This section reports the band gaps of 11 crystals of four elements. The values were computed at the HSE06@PBE level using GPAW 26.7.0. Structural relaxation preceded these calculations and was done with r2SCAN. The mean atomic mass is not a calculated result. It follows directly from the chemical formula.

```
crystal             band gap (eV)  mean atomic mass (u)
YHfNO2 (Pmma)                 2.2                  62.7
MgCd2HgS4 (P3m1)              1.7                  72.2
HfZnAl2N4 (Pm)                3.8                  44.2
NaMoO3F (P2_1/m)              5.1                  31.0
Cd2Ge2N3Cl3 (R3)              2.1                  51.8
CdHClO (P6_3mc)               3.9                  41.2
LuHfNO2 (Pmma)                2.1                  79.9
Rb4ZnAsP (R3m)                1.3                  73.3
BaHf2SnO6 (P4/mmm)            3.9                  70.9
AgCNO (R3m)                   3.4                  37.5
AlInTl2Se4 (I-42m)            1.2                 108.3
```

A larger band gap usually goes together with a lower mean atomic mass in this table. The tendency does not hold for BaHf2SnO6 and AgCNO. Of the two, BaHf2SnO6 has the larger band gap, at 3.9 eV compared with 3.4 eV. Its mean atomic mass, however, is higher: 70.9 u compared with 37.5 u. A mean band gap of 3.4 eV is found for the 6 crystals that contain oxygen. The rest of the table gives a mean of 2.0 eV. The band gap ranges from 1.2 eV for AlInTl2Se4 to 5.1 eV for NaMoO3F.